Calculated with r2SCAN+D3(BJ) in VASP 6.6.1: substitution energy, distance to the site's neighbours, change in volume per atom and density of states near the Fermi level of 12 point defects in crystals that contain platinum.

| crystal | crystal structure | defect | substitution energy (eV) | mean distance to neighbours (Å) | change in volume (%) | DOS within 0.4 eV of the Fermi level (states/eV per atom) |
|---|---|---|---|---|---|---|
| ZrPt2Se6 | P-3m1 | V-doped, cell of 36 atoms | 2.5 | 2.585 | -2.67 | 0.20 |
| PtSe2 | CdI2 type | Au-doped, cell of 27 atoms | 1.7 | 2.614 | -2.26 | 0.29 |
| Pt2SnSe6 | P-3m1 | P-doped, cell of 36 atoms | 0.5 | 2.393 | -1.46 | 0.13 |
| PtSeS | P-3m1 | In-doped, cell of 24 atoms | 0.0 | 2.631 | -0.48 | 0.21 |
| Pt4Se5S3 | P3m1 | Cl-doped, cell of 36 atoms | 0.6 | 2.574 | 0.29 | 0.24 |
| Pt3Se4S2 | P3m1 | Cl-doped, cell of 36 atoms | 0.5 | 2.593 | 0.61 | 0.20 |
| TiPtS4 | P-3m1 | Cl-doped, cell of 24 atoms | -0.6 | 2.553 | 0.81 | 0.31 |
| ZrPtSe2S2 | P3m1 | Br-doped, cell of 24 atoms | 0.3 | 2.795 | 1.31 | 0.20 |
| PtTeSe | P3m1 | Al-doped, cell of 27 atoms | -0.4 | 2.620 | 1.68 | 0.27 |
| PdPtTeS | R3m | Sb-doped, cell of 28 atoms | -0.1 | 2.549 | 1.77 | 0.47 |
| PtTeS | P-3m1 | Cl-doped, cell of 24 atoms | -0.3 | 2.640 | 2.08 | 0.31 |
| PtSnSe3S | P3m1 | Br-doped, cell of 24 atoms | 0.1 | 2.879 | 2.89 | 0.15 |

The change in volume per atom ranges from -2.67 % for V-doped ZrPt2Se6 to 2.89 % for Br-doped PtSnSe3S. The table shows a tendency: a higher substitution energy goes mostly with a smaller change in volume per atom. Against the trend, Br-doped PtSnSe3S has a higher substitution energy than Cl-doped TiPtS4, 0.1 eV against -0.6 eV, and a change in volume per atom that is larger, 2.89 % against 0.81 %. All defects here are neutral, and atoms are exchanged with the pure elements.